### Density of states near the Fermi level and Fermi velocity of crystals of two elements

None of the values below were measured. The density of states near the Fermi level and Fermi velocity of these 20 crystals of two elements were calculated with RPBE in Elk 10.4.9. These values rest on structures that had already been relaxed with a different method, PBE. No calculation was needed for the mean atomic mass, which the formula determines.

\begin{tabular}{lrrrr}
\hline
crystal & structure & DOS within 0.2 eV of the Fermi level (states/eV per atom) & mean Fermi velocity (×10⁵ m/s) & mean atomic mass (u) \\
\hline
SnPb & I-4m2 & 0.6 & 11.63 & 162.95 \\
LaSm & R-3m & 4.2 & 1.05 & 144.63 \\
GePb & I-4m2 & 0.5 & 11.27 & 139.91 \\
Ru2W & P-3m1 & 1.0 & 3.67 & 128.66 \\
Nb2W & P-3m1 & 0.9 & 4.80 & 123.22 \\
NiSb & zinc blende & 0.9 & 6.62 & 90.23 \\
NbAs2 & I4/mmm & 0.5 & 7.88 & 80.92 \\
NbGe2 & I4/mmm & 0.3 & 6.92 & 79.39 \\
NbAl & R-3m & 0.7 & 4.72 & 59.94 \\
ZrAl & R-3m & 0.9 & 4.04 & 59.10 \\
CoSi & zinc blende & 0.5 & 5.62 & 43.51 \\
CoSi & CsCl type & 0.8 & 2.47 & 43.51 \\
CoSi & rock salt & 0.8 & 4.28 & 43.51 \\
AlNi & CsCl type & 0.4 & 6.83 & 42.84 \\
AlFe & CsCl type & 1.1 & 3.06 & 41.41 \\
MnAl & CsCl type & 1.0 & 2.61 & 40.96 \\
TiAl & R-3m & 1.1 & 2.78 & 37.42 \\
TiN & rock salt & 0.4 & 7.03 & 30.94 \\
AlP & rock salt & 0.3 & 6.41 & 28.98 \\
AlP & WC type & 0.3 & 11.29 & 28.98 \\
\hline
\end{tabular}

- SnPb tops the list for Fermi velocity with 11.63 ×10⁵ m/s, while LaSm comes last with 1.05 ×10⁵ m/s.
- By and large, the higher the density of states near the Fermi level, the lower the Fermi velocity.
- The tendency has exceptions, among them SnPb and AlP (rock salt). Although the density of states near the Fermi level of SnPb is higher, at 0.6 states/eV per atom against 0.3 states/eV per atom, its Fermi velocity is higher: 11.63 ×10⁵ m/s against 6.41 ×10⁵ m/s.
- Ru2W and CoSi (CsCl type) break the pattern too: Ru2W has the higher density of states near the Fermi level of the two (1.0 states/eV per atom against 0.8 states/eV per atom), yet its Fermi velocity of 3.67 ×10⁵ m/s is higher than the 2.47 ×10⁵ m/s of CoSi (CsCl type).